Listed here are 13 crystals of space group Pnma with their band gap, volume per atom and density, all calculated with optB88-vdW using CP2K 2026.2.

\begin{tabular}{lrrr}
\hline
crystal & band gap (eV) & volume per atom (Å³) & density (g/cm³) \\
\hline
SrH2 & 3.32 & 14.7 & 3.366 \\
BaH2 & 2.98 & 18.5 & 4.172 \\
CsI3 & 1.52 & 48.0 & 4.444 \\
SrCaSi & 0.47 & 29.9 & 2.888 \\
GeO & 1.62 & 16.8 & 4.391 \\
IrGe & 0.00 & 16.5 & 13.337 \\
Li2O & 5.51 & 7.9 & 2.096 \\
Ca2In & 0.00 & 31.5 & 3.430 \\
CaH2 & 3.20 & 11.6 & 2.000 \\
BiSCl & 1.75 & 26.8 & 5.705 \\
ZrSi & 0.00 & 17.8 & 5.551 \\
HfSi & 0.00 & 17.2 & 9.982 \\
PdGe & 0.00 & 17.1 & 8.679 \\
\hline
\end{tabular}

- There is a general tendency for a higher density to be accompanied by a smaller band gap.
- The tendency does not hold for BiSCl and Ca2In. Here the crystal with the higher density, BiSCl (5.705 g/cm³ against 3.430 g/cm³), has the larger band gap (1.75 eV against 0.00 eV).
- The comparison of BaH2 with SrCaSi gives a further exception. The density is 4.172 g/cm³ for BaH2 and 2.888 g/cm³ for SrCaSi, so BaH2 has the higher density, yet its band gap of 2.98 eV is larger than the value of 0.47 eV for SrCaSi.
- The highest density in the table belongs to IrGe, at 13.337 g/cm³, and the lowest to CaH2, at 2.000 g/cm³.